Here we look at 13 crystals of space group P3m1. For each one, PET-OMat-S calculations in UPET gave the maximum zone-centre phonon frequency without LO shift, volume per atom and formation energy shown in the table.

| crystal | max. phonon at Γ, no LO shift (cm⁻¹) | volume per atom (Å³) | formation energy (eV/atom) |
|---|---|---|---|
| Al5Ga5C6N2 | 789.9 | 11.964 | -0.053 |
| Ta2CrRuN4 | 702.5 | 12.273 | -0.456 |
| Sc4InBP6 | 664.2 | 22.606 | -0.538 |
| AlGaIn6N8 | 644.9 | 14.713 | -0.200 |
| Be3HgTe2S2 | 597.9 | 21.505 | -0.410 |
| Al6NiPt3 | 378.3 | 15.707 | -0.892 |
| GaIn5P6 | 341.2 | 25.524 | -0.242 |
| GaAlSb2 | 302.6 | 30.150 | -0.139 |
| Zn8Te3SeS4 | 290.2 | 24.036 | -0.612 |
| ZnHg2Te2S | 238.5 | 31.191 | -0.210 |
| Ga4In2Sb3As3 | 235.6 | 28.889 | -0.187 |
| InCuPd2 | 217.3 | 16.414 | -0.021 |
| Cd2SbCl | 166.2 | 34.932 | -0.394 |

The maximum zone-centre phonon frequency without LO shift ranges from 166.2 cm⁻¹ for Cd2SbCl up to 789.9 cm⁻¹ for Al5Ga5C6N2. As a rule, the larger the volume per atom, the lower the maximum zone-centre phonon frequency without LO shift, though not without exceptions. One pair that goes against it is GaIn5P6 (volume per atom 25.524 Å³, maximum zone-centre phonon frequency without LO shift 341.2 cm⁻¹) and InCuPd2 (volume per atom 16.414 Å³, maximum zone-centre phonon frequency without LO shift 217.3 cm⁻¹). GaIn5P6 has the larger volume per atom, yet its maximum zone-centre phonon frequency without LO shift is higher. Likewise, Sc4InBP6 has a larger volume per atom than Al6NiPt3 (22.606 Å³ and 15.707 Å³), while its maximum zone-centre phonon frequency without LO shift is higher (664.2 cm⁻¹ and 378.3 cm⁻¹).